The table lists the mean nearest-neighbour distance and lattice parameter c of 9 crystals of space group P4/mmm that contain carbon, calculated with SCAN in VASP 6.6.1.

```json
[
  {"crystal": "TaVC2", "mean nearest-neighbour distance (Å)": 2.15, "c (Å)": 4.3074},
  {"crystal": "TiNbCN", "mean nearest-neighbour distance (Å)": 2.18, "c (Å)": 4.3537},
  {"crystal": "TaRuC2", "mean nearest-neighbour distance (Å)": 2.19, "c (Å)": 4.4117},
  {"crystal": "TaWC2", "mean nearest-neighbour distance (Å)": 2.19, "c (Å)": 4.4129},
  {"crystal": "TaNbC2", "mean nearest-neighbour distance (Å)": 2.23, "c (Å)": 4.4545},
  {"crystal": "TaNbCN", "mean nearest-neighbour distance (Å)": 2.22, "c (Å)": 4.4547},
  {"crystal": "Nb2CN", "mean nearest-neighbour distance (Å)": 2.23, "c (Å)": 4.4691},
  {"crystal": "HfNbCN", "mean nearest-neighbour distance (Å)": 2.24, "c (Å)": 4.5221},
  {"crystal": "Zr2Hf2C", "mean nearest-neighbour distance (Å)": 2.46, "c (Å)": 4.6731}
]
```

Most crystals with a larger lattice parameter c also show a larger mean nearest-neighbour distance. TaNbCN has a larger lattice parameter c than TaNbC2, 4.4547 Å against 4.4545 Å. Its mean nearest-neighbour distance is nevertheless smaller, 2.22 Å against 2.23 Å. The mean nearest-neighbour distance ranges from 2.15 Å for TaVC2 to 2.46 Å for Zr2Hf2C.